**Table of density and volume per atom: crystals of space group P-3m1**

This table holds the density and volume per atom of 12 crystals of space group P-3m1, calculated with PBE in VASP 6.6.1. The mean atomic mass in the table is not a calculated result. It follows from the formula.

```
crystal,density (g/cm³),mean atomic mass (u),volume per atom (Å³)
Ta,16.35,180.9,18.4
Tl3I2,6.40,173.4,45.0
Ta2Bi2O,11.84,159.2,22.3
EuMg2Bi2,6.49,123.7,31.6
Hf4N2O,13.44,108.3,13.4
In7S,5.89,104.5,29.5
Ti2Br3,4.83,67.1,23.1
ZnSn2N2,6.69,66.2,16.4
Zn,6.74,65.4,16.1
Si3Sn2,4.55,64.3,23.5
V,6.10,50.9,13.9
Al3Cl,2.48,29.1,19.5
```

Ta has the highest density in the table, 16.35 g/cm³, and Al3Cl has the lowest density, 2.48 g/cm³. Sorting by mean atomic mass roughly sorts by density too, since higher mean atomic masses tend to come with higher densities.

Tl3I2 and Hf4N2O go against this. Tl3I2 has the higher mean atomic mass of the two, 173.4 u compared with 108.3 u, but its density, 6.40 g/cm³, is lower than the 13.44 g/cm³ of Hf4N2O. The larger volume per atom of Tl3I2, 45.0 Å³ against 13.4 Å³ for Hf4N2O, makes it the less dense crystal, even with its heavier atoms. Density is mean atomic mass over volume per atom, so nothing else is needed to explain this. I see the same break in the pattern for In7S compared with Zn. In7S has a higher mean atomic mass, 104.5 u to 65.4 u, while its density (5.89 g/cm³) is lower than that of Zn (6.74 g/cm³). Although the atoms of In7S are heavier than those of Zn, In7S is less dense. The reason is the volume per atom: 29.5 Å³ for In7S against 16.1 Å³ for Zn. Density is mean atomic mass divided by that volume.

With PBE the volumes usually come out slightly larger than measured, and the densities slightly too low as a result.